# Formation energy, longitudinal speed of sound and Young's modulus for a set of crystals that contain bismuth

Below are calculated values of the formation energy, longitudinal speed of sound and Young's modulus for 12 crystals that contain bismuth. The method is SevenNet-0+D3(BJ), and the program is SevenNet.

| crystal | structure | formation energy (eV/atom) | longitudinal speed of sound (km/s) | Young's modulus (GPa) |
|---|---|---|---|---|
| Bi4S4I3Cl | Pm | -0.6979 | 2.280 | 24.1 |
| In2BiSb | P-4m2 | 0.0369 | 2.888 | 28.8 |
| Sr2ZnBiP | P2_1/m | -0.8320 | 3.063 | 35.2 |
| LiBiO3 | R-3 | -1.3130 | 3.836 | 65.2 |
| LaGd3Pt4Bi4 | P-43m | -1.0213 | 3.216 | 70.6 |
| La3GdPt4Bi4 | P-43m | -1.0189 | 3.261 | 72.1 |
| TaBi3O7 | P-1 | -1.8922 | 4.091 | 112.2 |
| NbBiO4 | P2/c | -2.1335 | 4.757 | 118.9 |
| Na2Sr6BiSbO12 | R-3 | -2.3944 | 5.316 | 124.2 |
| ScGa2BiO6 | R3 | -2.1695 | 5.648 | 162.8 |
| NaHf2BiO6 | P4/mmm | -2.6944 | 5.617 | 187.5 |
| LiSn2BiO6 | P4/mmm | -1.5085 | 6.138 | 195.3 |

The table shows a link between the two properties. A higher longitudinal speed of sound mostly comes with a higher Young's modulus. The tendency fails for LiBiO3 and LaGd3Pt4Bi4. Of the two, LiBiO3 has the higher longitudinal speed of sound, with 3.836 km/s against 3.216 km/s. But the Young's modulus of LiBiO3 is lower: 65.2 GPa against 70.6 GPa. The longitudinal speed of sound of LiSn2BiO6 is 6.138 km/s, the highest in the table. The longitudinal speed of sound of Bi4S4I3Cl is 2.280 km/s, the lowest.